# Band gap, mean nearest-neighbour distance and elastic constant C33 for a set of crystals of space group I-42d

Listed are 13 crystals of space group I-42d together with their band gap, mean nearest-neighbour distance and elastic constant C33. The numbers come from calculations with PBEsol, run in GPAW.

| crystal | band gap (eV) | mean nearest-neighbour distance (Å) | C33 (GPa) |
|---|---|---|---|
| CdGeN2 | 0.79 | 1.97 | 190.97 |
| AlAgS2 | 1.79 | 2.33 | 88.72 |
| ZnGeAs2 | 0.17 | 2.44 | 105.29 |
| AlAgSe2 | 1.06 | 2.46 | 73.17 |
| Ga2GeSe | 0.32 | 2.46 | 89.72 |
| CdGeAs2 | 0.00 | 2.49 | 81.86 |
| SrSiAs2 | 0.62 | 2.54 | 46.56 |
| MgSnAs2 | 0.48 | 2.61 | 68.04 |
| ZnGeSb2 | 0.00 | 2.62 | 78.80 |
| AlAgTe2 | 1.08 | 2.66 | 63.58 |
| GaAgTe2 | 0.28 | 2.66 | 63.47 |
| GaAuTe2 | 0.00 | 2.67 | 70.96 |
| MgCdTe2 | 1.51 | 2.79 | 50.00 |

Looking down the table, you will see that a lower elastic constant C33 mostly comes with a larger mean nearest-neighbour distance, although not in every case. There are exceptions, GaAuTe2 among them. Its mean nearest-neighbour distance (2.67 Å) is larger than that of SrSiAs2 (2.54 Å), while its elastic constant C33 (70.96 GPa) is higher than that of SrSiAs2 (46.56 GPa). The elastic constant C33 spans a range from 46.56 GPa for SrSiAs2 up to 190.97 GPa for CdGeN2, which mark the lowest and highest values in the set.